**Computed density of states near the Fermi level, Fermi velocity and mean nearest-neighbour distance, crystals of three elements**

This table collects density of states near the Fermi level, Fermi velocity and mean nearest-neighbour distance for 11 crystals of three elements, all obtained from PBEsol calculations in Quantum ESPRESSO.

```
crystal,DOS within 0.2 eV of the Fermi level (states/eV per atom),mean Fermi velocity (×10⁵ m/s),mean nearest-neighbour distance (Å)
TiWN2 (P3m1),0.224,2.6,1.933
HfWN2 (P3m1),0.254,2.3,1.994
MgSiAs2 (P3m1),0.258,3.0,2.381
Zr2GaSb (Amm2),0.336,4.0,2.723
WSiC2 (R3m),0.391,3.5,1.926
ZrCuHg2 (F-43m),0.402,5.8,2.870
MgNi2Sn (Heusler),0.490,6.6,2.637
VCrN2 (Pmm2),0.492,2.6,2.015
YPd2Sn (Heusler),0.507,5.1,2.898
Fe2CoNi (Pmm2),0.926,2.6,2.418
AlNiRu2 (Heusler),1.120,2.8,2.538
```

Sorting by mean nearest-neighbour distance shows a tendency: a larger mean nearest-neighbour distance is usually paired with a higher Fermi velocity. Fe2CoNi departs from the tendency relative to WSiC2: a larger mean nearest-neighbour distance (2.418 Å against 1.926 Å) with a lower Fermi velocity (2.6 ×10⁵ m/s against 3.5 ×10⁵ m/s). The extremes of mean nearest-neighbour distance are 2.898 Å for YPd2Sn and 1.926 Å for WSiC2.